For 12 films with (101) faces, the mean nearest-neighbour distance and density of states near the Fermi level given below were calculated with PBEsol using SIESTA.

```
crystal         crystal structure                     film  mean nearest-neighbour distance (Å)  DOS within 0.2 eV of the Fermi level (states/eV per atom)
Ba2Mg(101)                 I4/mcm                    8.4 Å                                3.538                                                      1.241
Ni3Ag2Mo5(101)                  –  11 Å, Ag at the surface                                2.533                                                      1.113
Ni3Pt2Mo5(101)                  –  11 Å, Pt at the surface                                2.528                                                      1.043
Co2Ni3Mo5(101)                  –  11 Å, Co at the surface                                2.545                                                      1.042
NiMo(101)                       –  11 Å, Ni at the surface                                2.561                                                      0.998
CaCo2SbAs(101)                  –   7 Å, Sb at the surface                                2.434                                                      0.884
BaMn2P2(101)                    –    7 Å, P at the surface                                2.428                                                      0.789
CaCo2SiAs(101)                  –   7 Å, Si at the surface                                2.326                                                      0.787
BaMn2SbP(101)                   –   7 Å, Sb at the surface                                2.490                                                      0.773
Cr2In(101)                 I4/mmm                    8.6 Å                                2.372                                                      0.765
CuO(101)                 P4_2/mmc                    7.7 Å                                1.866                                                      0.669
CaCo2AsP(101)                   –    7 Å, P at the surface                                2.328                                                      0.629
```

The density of states near the Fermi level is highest for Ba2Mg(101), with 1.241 states/eV per atom, and lowest for CaCo2AsP(101), with 0.629 states/eV per atom. On the whole, the density of states near the Fermi level increases with the mean nearest-neighbour distance, though the trend admits exceptions.

NiMo(101) has a larger mean nearest-neighbour distance than Ni3Ag2Mo5(101) (2.561 Å against 2.533 Å), yet its density of states near the Fermi level is lower, at 0.998 states/eV per atom against 1.113 states/eV per atom. A close match in mean nearest-neighbour distance between Ni3Ag2Mo5(101) (2.533 Å) and BaMn2SbP(101) (2.490 Å) does not extend to the density of states near the Fermi level, which is 1.113 states/eV per atom and 0.773 states/eV per atom respectively.